Values of minimum direct gaps were calculated for 8 crystals of space group Cmmm using PBEsol in CP2K 2026.2 and are tabulated here. The crystal structures were relaxed with r2SCAN before these calculations. The column for mean atomic mass is derived from the formula of each crystal and involves no calculation.

| crystal | minimum direct gap (eV) | mean atomic mass (u) |
|---|---|---|
| Ta2O5 | 2.9 | 63.13 |
| HfGeO4 | 1.6 | 52.52 |
| Sr3Zr2HfO9 | 3.7 | 51.19 |
| BaSrZr2O6 | 3.3 | 50.34 |
| Zr2HfPb3O9 | 2.3 | 75.10 |
| SiGe2SnO8 | 1.7 | 35.00 |
| HfSn2Pb3O9 | 2.6 | 78.77 |
| ZrHf2TiO8 | 2.5 | 52.01 |

Of the crystals in the table, Sr3Zr2HfO9 has the largest minimum direct gap, at 3.7 eV, and HfGeO4 has the smallest minimum direct gap, at 1.6 eV. No consistent trend links the mean atomic mass to the minimum direct gap across these crystals. Despite a similar mean atomic mass of 51.19 u for Sr3Zr2HfO9 and 52.01 u for ZrHf2TiO8, the two differ in minimum direct gap: 3.7 eV against 2.5 eV. Crystals that contain zirconium, 4 in total, average 3.0 eV in minimum direct gap, compared with 2.2 eV for the remaining ones.